This table covers 7 crystals that contain yttrium. It gives their maximum atomic spin moment and band gap on the k-point mesh, calculated with r2SCAN. The program was VASP 6.6.1. The geometries come from an earlier relaxation with PBE+U. Zero stands for any gap under 0.1 eV.

| crystal | structure | max. spin moment of an atom (μB) | gap on the k-point mesh (eV) |
|---|---|---|---|
| YFeGe2O7 | C2/m | 4.16 | 2.0 |
| BaY2FeO5 | P4/mbm | 3.55 | 1.4 |
| YMnWO6 | C2/c | 3.72 | 1.1 |
| YMnTeO6 | C2/c | 3.73 | 0.8 |
| Sr3YVO6 | C2/c | 1.76 | 0.7 |
| YCr3AgO8 | P3m1 | 2.39 | 0.0 |
| Li3YV4O12 | P1 | 0.91 | 0.0 |

There is a positive tendency. Where the maximum atomic spin moment is larger, the band gap on the k-point mesh is mostly larger too. An exception: YMnTeO6 has a larger maximum atomic spin moment than BaY2FeO5 (3.73 μB against 3.55 μB). Its band gap on the k-point mesh is smaller all the same (0.8 eV against 1.4 eV). The largest maximum atomic spin moment belongs to YFeGe2O7, at 4.16 μB. The smallest maximum atomic spin moment belongs to Li3YV4O12, at 0.91 μB.